Calculated density and volume per atom for crystals with the rock-salt structure

The workflow computed density and volume per atom for 12 crystals with the rock-salt structure. It used BLYP+D3(BJ) as the method and the unnamed code as the program. The results are collected in the following table. Unlike the other values, the mean atomic mass requires no calculation. The formula determines it.

| crystal | density (g/cm³) | mean atomic mass (u) | volume per atom (Å³) |
|---|---|---|---|
| BiTe | 8.4 | 168.29 | 33.29 |
| SnTe | 6.4 | 123.16 | 31.98 |
| InTe | 6.7 | 121.21 | 30.24 |
| YSb | 6.1 | 105.33 | 28.59 |
| CdSe | 7.0 | 95.69 | 22.79 |
| NaCl | 2.3 | 29.22 | 20.83 |
| LiCl | 2.3 | 21.20 | 15.53 |
| ZrC | 6.7 | 51.62 | 12.78 |
| HfC | 12.8 | 95.25 | 12.37 |
| ZrN | 7.4 | 52.62 | 11.88 |
| WC | 15.6 | 97.93 | 10.40 |
| TiC | 5.1 | 29.94 | 9.83 |

In this table, a higher mean atomic mass tends to go with a larger volume per atom. The tendency has exceptions. Compare WC with NaCl. The mean atomic mass is 97.93 u for WC and 29.22 u for NaCl, so it is higher for WC. The volume per atom is 10.40 Å³ for WC and 20.83 Å³ for NaCl, which is smaller for WC. A further exception concerns ZrN and LiCl. Of the two, ZrN has the higher mean atomic mass: 52.62 u compared with 21.20 u. Yet the volume per atom of ZrN is smaller than that of LiCl: 11.88 Å³ compared with 15.53 Å³. For BiTe, the volume per atom is 33.29 Å³. No other crystal in the table reaches this value. At the other end, TiC has the smallest volume per atom, 9.83 Å³.